**Density and volume per atom for a set of crystals of space group Amm2**

Using SevenNet 0.13.0 with SevenNet-0, the density and volume per atom were calculated for 17 crystals of space group Amm2, and the table below gives the values.

```
crystal	density (g/cm³)	volume per atom (Å³)
FeNiB2	7.1	7.98
Mg3B5C	2.8	9.24
Co5Ir	11.8	11.44
KTi2BiO6	5.7	12.76
KNaTa2O6	6.7	12.86
BaSrTi2O6	5.3	12.96
SrCaHf2O6	7.3	13.24
ZrTiSn2O6	5.4	14.42
Ca2Ti2SO5	3.3	14.43
HfVSi4	6.4	14.76
Ba2Sr2RhIrO8	6.9	15.10
La2BC3	5.1	17.50
In2Cu3Sn	8.0	18.58
Zn3CdS4	4.0	22.67
TaVS5	4.0	23.50
In8As5P3	5.1	28.26
Sn2Pb4TeSeS4	6.6	29.42
```

- Of all the entries, Co5Ir reaches the highest density and Mg3B5C the lowest density, at 11.8 g/cm³ and 2.8 g/cm³ respectively.
- Here, volume per atom and density vary without any clear connection between them.
- Density follows from two quantities: the mean atomic mass and the volume per atom. Dividing the first, in u, by the second, in Å³, and multiplying by 1.6605 yields g/cm³.